## Calculated mean nearest-neighbour distance and density of crystals of four elements

Using VASP 6.6.1, I obtained the mean nearest-neighbour distance and density of 10 crystals of four elements at the PBEsol level. These calculated values are listed in the table. Unlike the other columns, the mean atomic mass is not a result of the calculations but is fixed by the formula. The present results do not establish that every crystal considered here can be synthesized. Some of them are known only from calculations.

| crystal | mean nearest-neighbour distance (Å) | mean atomic mass (u) | density (g/cm³) |
|---|---|---|---|
| CsSnI2Cl (Pmmm) | 3.16 | 108.17 | 4.411 |
| Cs2NaSbCl6 (P4/mmm) | 2.86 | 62.33 | 3.354 |
| CsNaSn2Cl6 (P4/mmm) | 2.95 | 60.60 | 3.060 |
| MgZnCd2Se4 (P222_1) | 2.53 | 78.80 | 5.010 |
| GaInSbAs (I-4m2) | 2.59 | 95.31 | 5.568 |
| Hf2TiP2O (I4/mmm) | 2.27 | 80.47 | 8.731 |
| Cs2AgAuO2 (Amm2) | 2.33 | 100.44 | 5.683 |
| AlInFe2Co4 (R-3m) | 2.41 | 61.15 | 8.507 |
| MgCdSn2Sb4 (I-4) | 2.81 | 107.65 | 5.204 |
| CaIn2SiGe (I4mm) | 2.77 | 74.09 | 5.232 |

I find the highest density for Hf2TiP2O (8.731 g/cm³) and the lowest density for CsNaSn2Cl6 (3.060 g/cm³). On the whole, the mean nearest-neighbour distance falls as the density rises: where the density is higher, the mean nearest-neighbour distance is mostly smaller. An exception is CaIn2SiGe: its density of 5.232 g/cm³ is higher than that of MgZnCd2Se4 (5.010 g/cm³), but its mean nearest-neighbour distance is larger, 2.77 Å compared with 2.53 Å. Splitting the table, the 3 crystals that contain chlorine average 3.608 g/cm³ in density, while the others average 6.276 g/cm³.